### Crystals that contain zirconium: densities of states near the Fermi level

In the table, 13 crystals that contain zirconium are given with their densities of states near the Fermi level, which were obtained from r2SCAN+SOC calculations in the unnamed code. The mean atomic mass column is obtained from the formula alone, not from the calculations.

| crystal | mean atomic mass (u) | DOS within 0.2 eV of the Fermi level (states/eV per atom) |
|---|---|---|
| Zr2Nb4C3 (P-3m1) | 65.57 | 0.77 |
| Zr4O (Pm-3m) | 76.18 | 0.69 |
| ZrAg (P4/nmm) | 99.55 | 0.54 |
| Zr4CN2 (I4/mmm) | 57.85 | 0.49 |
| ZrW2N3 (I4/mmm) | 83.49 | 0.48 |
| ZrTi3N4 (I4/mmm) | 36.36 | 0.42 |
| Zr3O (R-3c) | 72.42 | 0.38 |
| ZrTaCN (R3m) | 74.55 | 0.29 |
| ZrHfN2 (P-6m2) | 74.43 | 0.26 |
| ZrTiC2 (R-3m) | 40.78 | 0.14 |
| ZrTi2C3 (Immm) | 37.17 | 0.13 |
| ZrHfC2 (R-3m) | 73.43 | 0.13 |
| ZrHf2C3 (I4/mmm) | 80.71 | 0.12 |

- Of all crystals in the table, ZrHf2C3 has the lowest density of states near the Fermi level (0.12 states/eV per atom) and Zr2Nb4C3 the highest (0.77 states/eV per atom).
- When the mean atomic mass and the density of states near the Fermi level are compared across the table, no consistent relation is found.
- A mean density of states near the Fermi level of 0.17 states/eV per atom is found for the 3 crystals that contain hafnium, compared with 0.43 states/eV per atom for the rest.